This section reports calculated values of the defect formation energy, outward shift of the neighbours and maximum shift of a host atom for 19 germanium vacancies. All calculations were carried out in VASP at the PBEsol level.

| crystal | crystal structure | defect | defect formation energy (eV) | mean outward shift of neighbours (Å) | max. shift of a host atom (Å) |
|---|---|---|---|---|---|
| Cd2SiGeAs4 | I-4 | Ge vacancy, cell of 31 atoms | 2.789 | -0.604 | 0.65 |
| Si11Ge3 | R3m | Ge vacancy (next to 4 Ge), cell of 41 atoms | 2.168 | -0.406 | 0.49 |
| ZnGeAs2 | I-42d | Ge vacancy, cell of 31 atoms | 2.893 | -0.333 | 0.33 |
| Si6GeSn | P-42m | Ge vacancy, cell of 31 atoms | 2.482 | -0.322 | 0.57 |
| Pt4Si3Ge | Pmn2_1 | Ge vacancy, cell of 31 atoms | 0.683 | -0.065 | 0.17 |
| LiPd2Ge | Heusler | Ge vacancy, cell of 31 atoms | 2.353 | 0.001 | 0.03 |
| Ge6Te3SeS2 | P1 | Ge vacancy (site 5 of 6), cell of 23 atoms | 0.644 | 0.002 | 0.46 |
| SiGe3Sn2N8 | Pm | Ge vacancy (site 3 of 3), cell of 27 atoms | 9.192 | 0.013 | 0.53 |
| SiGe5N8 | I-4 | Ge vacancy (site 1 of 2), cell of 27 atoms | 8.325 | 0.032 | 0.14 |
| SiGeO4 | P2_1/c | Ge vacancy, cell of 35 atoms | 11.194 | 0.088 | 0.18 |
| Ge3PbO8 | Immm | Ge vacancy (site 2 of 2), cell of 23 atoms | 10.920 | 0.096 | 0.47 |
| GeSnO4 | Pnc2 | Ge vacancy, cell of 23 atoms | 11.521 | 0.096 | 0.31 |
| PbGeO3 | cubic perovskite | Ge vacancy, cell of 39 atoms | 5.878 | 0.140 | 0.46 |
| Si5Ge | C2/m | Ge vacancy, cell of 23 atoms | 3.040 | 0.152 | 0.80 |
| ZrHfGe2O8 | I-4 | Ge vacancy (site 1 of 2), cell of 23 atoms | 11.251 | 0.165 | 0.18 |
| GeC | R3m | Ge vacancy (site 4 of 5), cell of 29 atoms | 7.076 | 0.173 | 0.18 |
| Mg2SiGeO6 | R3 | Ge vacancy, cell of 39 atoms | 10.766 | 0.192 | 0.32 |
| MgZnGe2O6 | R3 | Ge vacancy (site 1 of 2), cell of 39 atoms | 10.631 | 0.227 | 0.32 |
| Ge2SiN4 | Imma | Ge vacancy (4-fold site), cell of 27 atoms | 7.707 | 0.261 | 0.42 |

Comparing the columns for maximum shift of a host atom and defect formation energy reveals no consistent trend. Only neutral defects are treated, and the pure elements serve as the reservoir for exchanged atoms.